The table below lists the density of states near the Fermi level and work function of 7 films that contain gallium, all calculated with MS2 in GPAW. Before these calculations, the crystal structures had been relaxed with PBEsol.

| crystal | crystal structure | film | DOS within 0.2 eV of the Fermi level (states/eV per atom) | work function (eV) |
|---|---|---|---|---|
| AlGaIrRu(110) | P4mm | 8.5 Å | 0.66 | 4.910 |
| Ta2AlGa4Tl(100) | – | 8 Å, Tl at the surface | 0.55 | 4.417 |
| Ga3Co(100) | P4_2/mnm | 9.3 Å | 0.51 | 4.437 |
| TaAlGa2(100) | – | 8 Å, Al at the surface | 0.48 | 4.492 |
| Al3GaTl(001) | – | 12 Å, Tl at the surface | 0.36 | 3.723 |
| Li3Al2Ga2In(110) | – | 9 Å, In at the surface | 0.22 | 3.890 |
| GaBSbN(11-20) | P3m1 | 8.6 Å | 0.07 | 4.379 |

There is a clear tendency here: where the density of states near the Fermi level is higher, the work function is usually larger too. Compare Ta2AlGa4Tl(100) and TaAlGa2(100). Ta2AlGa4Tl(100) has the higher density of states near the Fermi level, 0.55 states/eV per atom against 0.48 states/eV per atom. But its work function, 4.417 eV, is smaller than the 4.492 eV of TaAlGa2(100). Reading down the density of states near the Fermi level column, AlGaIrRu(110) has the highest value at 0.66 states/eV per atom, and GaBSbN(11-20) has the lowest at 0.07 states/eV per atom.